Volume per atom and band gap across crystals that contain hafnium

I ran LDA calculations in SIESTA 5.4.2 on 10 crystals that contain hafnium, and the table below collects their volume per atom and band gap. The mean atomic mass is not a calculated result. It follows directly from the formula.

| crystal | volume per atom (Å³) | band gap (eV) | mean atomic mass (u) |
|---|---|---|---|
| HfO2 (rutile) | 12.1 | 3.844 | 70.2 |
| HfSn3O8 (P2/m) | 12.1 | 1.471 | 55.2 |
| HfSi2GeO8 (P3m1) | 20.6 | 4.048 | 36.3 |
| ZrHfO4 (I-4m2) | 13.7 | 3.990 | 55.6 |
| HfNiRuSi2 (Cccm) | 13.9 | 0.000 | 78.9 |
| ZrHfV2Si2Ge2 (Pmm2) | 15.5 | 0.000 | 71.6 |
| HfSnO4 (P4/mmm) | 10.7 | 0.638 | 60.2 |
| HfSnPbC (R3m) | 22.1 | 0.000 | 129.1 |
| ZrHfSe4 (C2/m) | 23.6 | 0.000 | 97.6 |
| HfNbC2 (P4/mmm) | 11.4 | 0.000 | 73.9 |

For the 5 entries that contain oxygen, the mean band gap comes to 2.798 eV. For the others it is 0.000 eV. Crystals with a larger band gap mostly have a lower mean atomic mass, though not in every case. Compare HfO2 with HfSn3O8: HfO2 has the larger band gap (3.844 eV versus 1.471 eV), but a mean atomic mass (70.2 u) that is higher than that of HfSn3O8 (55.2 u).